Calculated work function and surface energy for films that contain gold

For 15 films that contain gold, work function and surface energy were calculated with PBEsol using VASP 6.6.1. The results are tabulated below.

```
crystal,crystal structure,film,work function (eV),surface energy (J/m²)
Au8Pt(001),I4/mmm,8.1 Å,5.242,1.3
Au3Pt(010),C2/m,5.7 Å,5.236,1.5
AgAuPt2(010),C2/m,5.6 Å,5.112,1.8
CuAu(110),P4/mmm,12.1 Å,5.005,1.4
AuSe(010),C2/m,5.6 Å,4.828,0.8
Cu3Au2(001),C2/m,5.6 Å,4.727,1.4
CuAuSn2(11-20),P-3m1,4.2 Å,4.533,0.8
Al2CuAu(100),P2_1/m,6.2 Å,4.415,1.3
CuAu3Sn4(10-10),P-3m1,11.1 Å,4.399,0.8
CoCu2Au3Sn6(10-10),P-3m1,10.8 Å,4.326,0.9
AuPdSn2(11-20),P-3m1,6.2 Å,4.265,1.0
LuAuSn(110),half-Heusler,7.0 Å,4.210,1.4
In4Au(110),Ccce,5.6 Å,4.163,0.6
Ga2AuBi3(11-20),P6/mmm,8.2 Å,3.989,0.4
Tl2Au(101),I4/mcm,11.1 Å,3.811,0.4
```

LuAuSn(110) and In4Au(110) have nearly the same work function (4.210 eV and 4.163 eV) but clearly different surface energy (1.4 J/m² and 0.6 J/m²). A larger work function generally goes with a higher surface energy in this set. AuSe(010) departs from this. Its work function is larger than that of LuAuSn(110) (4.828 eV against 4.210 eV), yet its surface energy is lower (0.8 J/m² against 1.4 J/m²).